The distance to the site's neighbours, density of states near the Fermi level and change in volume per atom of 10 point defects in crystals that contain titanium were computed with PBEsol in GPAW. The table collects the results.

| crystal | crystal structure | defect | mean distance to neighbours (Å) | DOS within 0.4 eV of the Fermi level (states/eV per atom) | change in volume (%) |
|---|---|---|---|---|---|
| TiNbCo4 | F-43m | Ta-doped, cell of 24 atoms | 2.77 | 1.445 | 0.171 |
| Ti2Cu | I4/mmm | Mo-doped, cell of 27 atoms | 2.77 | 0.887 | -0.504 |
| Ti7Nb3Si6 | P-62m | 14.3% Ta | 2.62 | 0.819 | 1.016 |
| Ti6AlGaC2 | P4/mmm | 8.33% Mg | 2.07 | 0.644 | 0.704 |
| Ti4AlSi3 | I4/mmm | 6.25% Ta | 2.75 | 0.614 | 0.425 |
| Ti2PbC | P6_3/mmc | Hf-doped, cell of 32 atoms | 2.22 | 0.527 | 1.115 |
| TiPd2MoSi4 | P4/mmm | Li-doped, cell of 32 atoms | 2.81 | 0.449 | -0.066 |
| TiNbSi4 | Amm2 | 25% Ge | 2.62 | 0.426 | 3.047 |
| Ti2NbAl12Mo | Pmmm | Ge-doped, cell of 32 atoms | 2.79 | 0.301 | -0.171 |
| TiSi2 | Cmcm | Ge-doped, cell of 30 atoms | 2.77 | 0.286 | 0.606 |

There is a tendency for the distance to the site's neighbours to decrease as the change in volume per atom increases. An exception is TiNbSi4 with 25% Ge. Its change in volume per atom is larger than that of Ti6AlGaC2 with 8.33% Mg (3.047 % against 0.704 %), but its distance to the site's neighbours is larger: 2.62 Å against 2.07 Å. TiNbSi4 with 25% Ge has the largest change in volume per atom, at 3.047 %, and Mo-doped Ti2Cu the smallest, at -0.504 %.